Calculated with r2SCAN in GPAW, the band gap and effective hole mass of 13 crystals that contain silicon are collected in the table below.

| crystal | band gap (eV) | hole mass (mₑ) |
|---|---|---|
| SiSn3O8 (R-3) | 2.06 | 2.19 |
| CaMgSi2O6 (C2/c) | 6.01 | 2.17 |
| Hf2SiGeO8 (Cmm2) | 3.39 | 2.09 |
| Si2SnO6 (C222) | 4.03 | 1.93 |
| ZrSiO4 (P4/nbm) | 3.84 | 1.92 |
| Zr2SiSnO8 (Imm2) | 3.13 | 1.74 |
| TiSi3O8 (P2/m) | 1.61 | 1.57 |
| Si3GeC2N8 (Pm) | 2.03 | 1.04 |
| LaTaSiGeO8 (I-4m2) | 3.47 | 1.04 |
| ZrSiC2 (R3m) | 1.29 | 0.80 |
| Si5SnC6 (Pm) | 1.24 | 0.55 |
| SiC (P-6m2) | 0.92 | 0.53 |
| Si9Ge (I-4) | 0.76 | 0.21 |

The largest effective hole mass in the table belongs to SiSn3O8 (2.19 mₑ), the smallest to Si9Ge (0.21 mₑ). Where the band gap is larger, the effective hole mass tends to be larger too.

One exception is ZrSiO4: its band gap is larger than that of SiSn3O8 (3.84 eV against 2.06 eV), yet its effective hole mass is smaller (1.92 mₑ against 2.19 mₑ). Another such case involves LaTaSiGeO8 and Zr2SiSnO8. Although the band gap of LaTaSiGeO8 (3.47 eV) is larger than that of Zr2SiSnO8 (3.13 eV), the effective hole mass of LaTaSiGeO8 is smaller, at 1.04 mₑ compared with 1.74 mₑ. Calculations of this kind do not show whether all of these crystals can be made, and some of them exist only on paper.